Volume per atom and density of crystals of space group I4/mmm that contain beryllium

Listed below are 11 crystals of space group I4/mmm that contain beryllium together with their volume per atom and density, as obtained from calculations with PBE in the unnamed code. The mean atomic mass in the table is not a calculated result but follows directly from the chemical formula.

```
crystal  mean atomic mass (u)  volume per atom (Å³)  density (g/cm³)
Be3Au                   56.00                  10.6              8.8
BeCd3S4                 59.31                  22.9              4.3
Be                       9.01                   7.8              1.9
BeCd3S2                 68.39                  26.7              4.3
Mg3Be                   20.48                  18.6              1.8
Be5H                     7.68                   9.7              1.3
Zn2BeO3                 31.29                  12.6              4.1
Be2Al                   15.00                  11.6              2.1
ZnBe2O3                 21.90                   8.1              4.5
Ti2Be                   34.92                  14.4              4.0
Hf3Be                  136.12                  19.1             11.9
```

The volume per atom ranges from 7.8 Å³ for Be to 26.7 Å³ for BeCd3S2. The data suggest that mean atomic mass and volume per atom are linked, in the sense that a larger volume per atom is mostly found together with a higher mean atomic mass. The trend does not hold for all pairs. The mean atomic mass of Be3Au is higher than that of Mg3Be (56.00 u against 20.48 u), but its volume per atom is smaller (10.6 Å³ against 18.6 Å³). As is usual for PBE, the volumes are expected to be slightly larger than measured ones and the densities slightly smaller.